8 crystals of space group I4/mmm that contain nitrogen with their lattice parameter a, density and band gap, calculated with LDA in GPAW.

| crystal | a (Å) | density (g/cm³) | band gap (eV) |
|---|---|---|---|
| HfTi2N3 | 3.04 | 8.814 | 0.0 |
| HfNb2N3 | 3.10 | 10.630 | 0.0 |
| Zr2TiN3 | 3.13 | 6.972 | 0.0 |
| Zr2HfN3 | 3.18 | 9.814 | 0.0 |
| Li2CN2 | 3.59 | 1.595 | 3.4 |
| Ti2N2O | 3.73 | 3.397 | 0.5 |
| Hf2N2O | 3.95 | 7.944 | 1.8 |
| Zr2N2O | 3.95 | 4.431 | 1.5 |

The 3 crystals that contain oxygen have a mean lattice parameter a of 3.88 Å, the others 3.21 Å. Lattice parameter a and band gap tend to rise together in this table. For Zr2N2O the lattice parameter a is larger than for Li2CN2 (3.95 Å, 3.59 Å), but the band gap is smaller (1.5 eV, 3.4 eV). With LDA, volumes usually come out a little below measured values, and densities a little above.